Calculated with PBE in the unnamed code, the elastic constant C12, electronic permittivity and elastic constant C11 of 9 crystals of space group R3m are collected in the table below.

```
crystal	C12 (GPa)	electronic relative permittivity	C11 (GPa)
Cs2PtBr3Cl3	5.26	3.18	14.8
CsRbPtBr3Cl3	5.70	3.26	15.9
SrCaNCl	33.23	4.66	104.3
BaSrCa2N2Cl2	33.33	4.92	91.8
BaCaNCl	33.64	5.12	79.7
MgZn4S5	49.50	5.51	108.0
MgZn2Cd2S5	44.81	5.59	87.3
MgBe3Te2S2	39.69	6.01	109.3
YSc2GaN4	124.54	10.14	342.5
```

At 10.14, the electronic permittivity of YSc2GaN4 is the highest in the set, and at 3.18, that of Cs2PtBr3Cl3 is the lowest. The electronic permittivity and the elastic constant C12 mostly rise together across the table. The tendency fails for MgBe3Te2S2 and MgZn4S5. Although MgBe3Te2S2 has the higher electronic permittivity, 6.01 against 5.51, its elastic constant C12 of 39.69 GPa is lower than the 49.50 GPa of MgZn4S5. A mean electronic permittivity of 4.23 holds for the 5 crystals that contain chlorine. The remaining ones average 6.81.